# Crystals that contain oxygen: density and band gap

Each row is one of 12 crystals that contain oxygen. The columns give the density and band gap. These are calculated values, obtained with LDA in SIESTA 5.4.2.

| crystal | structure | density (g/cm³) | band gap (eV) |
|---|---|---|---|
| Ta2O5 | Pmm2 | 8.714 | 1.862 |
| HfCdO3 | C2/m | 8.411 | 2.425 |
| BaTiSnPbO6 | F-43m | 7.881 | 2.964 |
| Ba2ZrHfO6 | P4/mmm | 7.515 | 3.199 |
| RhO2 | rutile | 7.438 | 0.000 |
| Ba2ZrPdO6 | Fm-3m | 7.162 | 1.152 |
| Ba2YNbO6 | Fm-3m | 6.316 | 2.959 |
| Zr3GeO8 | Amm2 | 6.151 | 2.392 |
| HfTi3O8 | C2/m | 5.890 | 1.931 |
| NbInO4 | C2/m | 5.346 | 3.436 |
| Ti2NbVO8 | Pmmm | 4.916 | 0.000 |
| TiSiO4 | P-6m2 | 1.913 | 3.969 |

Knowing the density of a crystal here does not help predict its band gap. Ba2ZrHfO6 and RhO2 are close in density, with 7.515 g/cm³ and 7.438 g/cm³. Still, their values of band gap are far apart, 3.199 eV and 0.000 eV.